## Calculated formation energy, density and volume per atom for a set of crystals that contain aluminium

The table lists the formation energy, density and volume per atom of 14 crystals that contain aluminium, calculated at the PBEsol level with GPAW. The mean atomic mass requires no calculation and is obtained from the chemical formula.

| crystal | formation energy (eV/atom) | density (g/cm³) | mean atomic mass (u) | volume per atom (Å³) |
|---|---|---|---|---|
| Al5Cu4Ir3 (Cmm2) | −0.1452 | 9.8 | 80.48 | 13.610 |
| La2Al3Ga3Pd4 (P6/mmm) | −0.8253 | 7.6 | 82.80 | 18.131 |
| AlBiO4 (P-42_1m) | −1.6317 | 7.3 | 49.99 | 11.427 |
| AlFe3AuB7 (Pm) | −0.0509 | 7.0 | 38.93 | 9.224 |
| TaAlGe2O6 (Fm-3m) | −1.9796 | 6.6 | 44.92 | 11.240 |
| TiAl2CoNi2 (Amm2) | −0.5611 | 6.3 | 46.36 | 12.127 |
| Al3Ru (P4/mmm) | −0.3136 | 5.4 | 45.50 | 14.075 |
| AlCuSb2P2 (C2) | −0.0238 | 5.3 | 66.00 | 20.810 |
| Al3CuAg (P3m1) | −0.0693 | 5.2 | 50.47 | 16.060 |
| Al2CuSe4 (spinel) | −0.6325 | 5.1 | 61.91 | 20.239 |
| Al4In2PN5 (P3m1) | −0.6843 | 4.5 | 36.55 | 13.475 |
| LaAlGa2S6 (P4/mmm) | −0.5643 | 3.9 | 49.77 | 20.944 |
| CaAl2Ga2 (Imm2) | −0.2854 | 3.8 | 46.70 | 20.317 |
| CaAl2Ge2 (P-3m1) | −0.3990 | 3.7 | 47.86 | 21.297 |

A larger volume per atom is, for the most part, accompanied by a lower density. One departure from the trend concerns Al5Cu4Ir3 and TaAlGe2O6: the volume per atom of Al5Cu4Ir3 is larger (13.610 Å³ versus 11.240 Å³), yet its density (9.8 g/cm³) is higher than that of TaAlGe2O6 (6.6 g/cm³). For Al5Cu4Ir3 the mean atomic mass is 80.48 u, whereas for TaAlGe2O6 it is 44.92 u. This difference outweighs the larger volume per atom of Al5Cu4Ir3, which is consequently the denser crystal. Of all entries, CaAl2Ge2 shows the largest volume per atom, 21.297 Å³, whereas the volume per atom of AlFe3AuB7, 9.224 Å³, is the smallest. The mean volume per atom is 19.797 Å³ for the 3 crystals that contain gallium and 14.871 Å³ for all others. Al5Cu4Ir3 and Al4In2PN5 are almost identical in volume per atom, with 13.610 Å³ and 13.475 Å³, but differ markedly in density: 9.8 g/cm³ against 4.5 g/cm³.